### Calculated density and mean nearest-neighbour distance for crystals of space group P2_1

Calculated here with PET-OMat-S in UPET: density and mean nearest-neighbour distance of 12 crystals of space group P2_1, one row per crystal. Mean atomic mass comes from the chemical formula, not from the calculations.

<table>
<tr><th>crystal</th><th>density (g/cm³)</th><th>mean nearest-neighbour distance (Å)</th><th>mean atomic mass (u)</th></tr>
<tr><td>TiSiN2O</td><td>2.8</td><td>1.72</td><td>24</td></tr>
<tr><td>SiP2C</td><td>2.9</td><td>1.88</td><td>26</td></tr>
<tr><td>Zn2SiGeN4</td><td>5.4</td><td>1.86</td><td>36</td></tr>
<tr><td>YNbO4</td><td>5.5</td><td>2.04</td><td>41</td></tr>
<tr><td>FeCoSi2</td><td>6.5</td><td>2.29</td><td>43</td></tr>
<tr><td>LiAgGeS3</td><td>3.6</td><td>2.30</td><td>47</td></tr>
<tr><td>Mn2AlAs</td><td>6.5</td><td>2.41</td><td>53</td></tr>
<tr><td>MnGaFeAs</td><td>8.0</td><td>2.40</td><td>64</td></tr>
<tr><td>Pd2TeS3</td><td>6.3</td><td>2.44</td><td>73</td></tr>
<tr><td>Pd4Si3Ge</td><td>7.8</td><td>2.46</td><td>73</td></tr>
<tr><td>CoPtSiGe</td><td>10.7</td><td>2.41</td><td>89</td></tr>
<tr><td>Ru2TeSe3</td><td>8.2</td><td>2.53</td><td>94</td></tr>
</table>

On the whole, mean atomic mass and mean nearest-neighbour distance rise together. Where the mean atomic mass is higher, the mean nearest-neighbour distance is mostly larger too. Not every pair follows the tendency. The mean atomic mass of CoPtSiGe is higher than that of Pd2TeS3 (89 u versus 73 u), while its mean nearest-neighbour distance of 2.41 Å is smaller than the 2.44 Å of Pd2TeS3. Looking down the mean nearest-neighbour distance column, the values run from 1.72 Å for TiSiN2O to 2.53 Å for Ru2TeSe3.